For 9 crystals with the zinc-blende structure, the minimum direct gaps were calculated with HSE06 using VASP. The results are tabulated below. All structures were taken from prior relaxations with PBEsol. Mean atomic masses were taken from the chemical formulas, not from the calculations.

```
crystal  minimum direct gap (eV)  mean atomic mass (u)
YP                           2.4                 59.94
CuBr                         2.2                 71.72
HfC                          1.0                 95.25
AlAs                         2.9                 50.95
AlN                          5.5                 20.49
BeO                          9.5                 12.51
MgTe                         3.2                 75.95
BeTe                         4.5                 68.31
BeSe                         5.6                 43.99
```

BeO had the largest minimum direct gap, at 9.5 eV, and HfC the smallest, at 1.0 eV. The mean atomic mass mostly fell as the minimum direct gap rose across the table. Against this, MgTe had a larger minimum direct gap than YP (3.2 eV and 2.4 eV), while its mean atomic mass was higher (75.95 u and 59.94 u). BeTe and AlAs did not follow the tendency either. Although BeTe had the larger minimum direct gap, 4.5 eV to 2.9 eV, its mean atomic mass of 68.31 u was higher than the 50.95 u found for AlAs.